## Calculated outward shift of the neighbours and maximum gap near the Fermi level in point defects in crystals that contain selenium

Calculations with PBEsol in GPAW 26.7.0 gave outward shift of the neighbours and maximum gap near the Fermi level for 13 point defects in crystals that contain selenium. The table collects the results.

\begin{tabular}{lrrrr}
\hline
crystal & crystal structure & defect & mean outward shift of neighbours (Å) & max. gap near the Fermi level (eV) \\
\hline
Na2Li2TeSe & R3m & Te vacancy, cell of 23 atoms & -0.068 & 0.77 \\
B6SeC3S2 & – & Se-on-S antisite, sheet, cell of 36 atoms & 0.029 & 0.94 \\
Cd2TeSe & P-4m2 & Te vacancy, +2\% biaxial strain in the (001) plane, cell of 31 atoms & -0.131 & 0.97 \\
CdSe & zinc blende & Se vacancy, cell of 31 atoms & -0.488 & 1.40 \\
WSeS & – & S-on-Se antisite, sheet, cell of 36 atoms & -0.005 & 1.80 \\
Ge3Sn3TeSe5 & P3m1 & Ge-on-Sn antisite (site 2 of 3), cell of 36 atoms & -0.103 & 0.22 \\
Zn3CdSe2S2 & Cmm2 & Zn-on-Cd antisite, cell of 32 atoms & -0.146 & 1.24 \\
Zn6TeSeS4 & P3m1 & Zn vacancy (site 3 of 6), cell of 35 atoms & -0.169 & 0.92 \\
Rb2Li2SeS & P2\_1/m & Se vacancy, cell of 23 atoms & 0.022 & 1.79 \\
Cd3Se2S & P3m1 & Se vacancy (site 1 of 4), cell of 35 atoms & -0.522 & 0.91 \\
BiSb3Te2Se4 & – & Se vacancy (site 3 of 4), sheet, cell of 19 atoms & -0.059 & 0.44 \\
BiSbTe2Se & – & Sb-on-Se antisite (next to 2 Bi and 4 Sb), sheet, cell of 20 atoms & 0.038 & 0.40 \\
Cd4TeSe3 & P-43m & Te vacancy, cell of 31 atoms & -0.457 & 1.13 \\
\hline
\end{tabular}

Sorting the table by the maximum gap near the Fermi level does not bring the outward shifts of the neighbours into any clear order. The outward shift of the neighbours is largest for the Sb-on-Se antisite in BiSbTe2Se (0.038 Å). It is smallest for the Se vacancy in Cd3Se2S (-0.522 Å).

The maximum gap near the Fermi level hardly separates the Zn vacancy in Zn6TeSeS4 (0.92 eV) from the Se vacancy in Cd3Se2S (0.91 eV). The outward shift of the neighbours does, at -0.169 Å against -0.522 Å. In the table, 5 crystals contain cadmium. Their mean outward shift of the neighbours is -0.349 Å, against -0.039 Å for the rest.